I ran LDA calculations in VASP for 10 single layers. The table gives their minimum direct gap and effective electron mass.

| crystal | minimum direct gap (eV) | electron mass (mₑ) |
|---|---|---|
| ZnCd3Cl8 | 4.033 | 0.421 |
| ZnCd3F8 | 3.715 | 0.564 |
| ZnCd3Br8 | 3.321 | 0.316 |
| CdI2 | 2.581 | 0.422 |
| MgSnP2S6 | 2.243 | 0.715 |
| CuI | 2.081 | 0.304 |
| WO2 | 1.944 | 0.367 |
| In4N3Cl3 | 1.009 | 0.173 |
| As2Se3 | 0.840 | 0.106 |
| Ba2GeSnS4 | 0.567 | 0.287 |

Crystals with a larger minimum direct gap mostly have a larger effective electron mass as well. It is a tendency, not a strict rule. Against this, ZnCd3Cl8 has a larger minimum direct gap than MgSnP2S6 (4.033 eV against 2.243 eV). Its effective electron mass, 0.421 mₑ, is smaller than that of MgSnP2S6, 0.715 mₑ. The effective electron mass of MgSnP2S6 is the largest here, 0.715 mₑ. The effective electron mass of As2Se3 is the smallest, 0.106 mₑ.